**Calculated change in volume per atom and maximum gap near the Fermi level for aluminium-doped crystals**

Using VASP 6.6.1 with PBEsol, I calculated the change in volume per atom and maximum gap near the Fermi level of 11 aluminium-doped crystals, as listed below.

| crystal | crystal structure | defect | change in volume (%) | max. gap near the Fermi level (eV) |
|---|---|---|---|---|
| YAuO2 | P6_3/mmc | Al-doped, cell of 32 atoms | −4.300 | 1.773 |
| ScGaIn2O6 | R3 | Al-doped, cell of 40 atoms | −0.792 | 2.468 |
| Ga2B3N5 | Cm | Al-doped, cell of 30 atoms | −0.547 | 2.843 |
| ZnSnO3 | R32 | Al-doped, cell of 40 atoms | −0.189 | 1.054 |
| MgZn2O3 | P31m | Al-doped, cell of 36 atoms | −0.006 | 1.295 |
| Li2ZnCdP2 | R3m | Al-doped, +2% biaxial strain in the (0001) plane, cell of 24 atoms | 0.060 | 0.927 |
| K2CdSe2O6 | R-3m | Al-doped, cell of 44 atoms | 0.144 | 3.450 |
| GaP | zinc blende | Al-doped, cell of 32 atoms | 0.162 | 1.461 |
| Si3Ge | Pm | Al-doped, cell of 24 atoms | 0.675 | 0.230 |
| MgZnO2 | R-3m | Al-doped, cell of 32 atoms | 0.746 | 2.115 |
| BN | wurtzite | Al-doped, cell of 48 atoms | 2.912 | 4.941 |

In terms of change in volume per atom, Al-doped BN was at the top with 2.912 % and Al-doped YAuO2 at the bottom with −4.300 %. Plotting the change in volume per atom against the maximum gap near the Fermi level for these crystals gave no clear pattern.